The table below lists electron affinity, mean nearest-neighbour distance and band gap for 6 films that contain sulfur, all calculated at the PBE level with the unnamed plane-wave code.

| crystal | crystal structure | film | electron affinity (eV) | mean nearest-neighbour distance (Å) | band gap (eV) |
|---|---|---|---|---|---|
| AuPS4(100) | I-4 | 9.8 Å | 5.2 | 2.12 | 0.7 |
| Pb6Te2SeS3(110) | P2/m | 7.6 Å | 4.1 | 2.80 | 0.8 |
| SrLiSbS3(010) | P2_1/c | 12.4 Å | 3.8 | 2.49 | 1.1 |
| Cd2Hg2SeS3(11-20) | P3m1 | 8.5 Å | 4.6 | 2.53 | 1.2 |
| Mg2TeS(10-10) | – | 7 Å, S at the surface | 4.0 | 2.76 | 1.4 |
| BaS(110) | rock salt | 9.1 Å | 1.7 | 3.03 | 2.2 |

For electron affinity, the range runs from 1.7 eV for BaS(110) up to 5.2 eV for AuPS4(100). Where the band gap is larger, the electron affinity is usually smaller. Against this trend, Cd2Hg2SeS3(11-20) has a larger band gap than Pb6Te2SeS3(110) (1.2 eV and 0.8 eV), but its electron affinity of 4.6 eV is larger than the 4.1 eV of Pb6Te2SeS3(110).